## Results for films with (010) faces: ionisation energy, electron affinity and band gap

Using the unnamed code at the HSE03 level, the ionisation energy, electron affinity and band gap were computed for 6 films with (010) faces, and the table below reports them. These calculations start from structures relaxed in a preceding step with PBEsol.

| crystal | crystal structure | film | ionisation energy (eV) | electron affinity (eV) | band gap (eV) |
|---|---|---|---|---|---|
| SiGeO4(010) | Cmmm | 9.2 Å | 8.58 | 4.99 | 3.589 |
| Sc2TiSiO7(010) | Cm | 8.7 Å | 7.30 | 1.87 | 5.432 |
| Y2ScInN4(010) | C2/m | 8.4 Å | 3.76 | 2.67 | 1.087 |
| AlInP2(010) | Pmc2_1 | 13.8 Å | 5.72 | 3.74 | 1.984 |
| Pb5Te2Se2S(010) | R3m | 8.8 Å | 4.94 | 3.56 | 1.388 |
| SnO2(010) | Pbca | 9.7 Å | 9.20 | 6.20 | 2.998 |

Across the table, crystals with a larger electron affinity mostly have a higher ionisation energy as well, although the link is not strict. The comparison between Pb5Te2Se2S(010) and Sc2TiSiO7(010) departs from this pattern, since Pb5Te2Se2S(010) has the larger electron affinity, 3.56 eV against 1.87 eV, while its ionisation energy is lower, 4.94 eV against 7.30 eV. The largest electron affinity in this set belongs to SnO2(010) (6.20 eV), and the smallest electron affinity belongs to Sc2TiSiO7(010) (1.87 eV).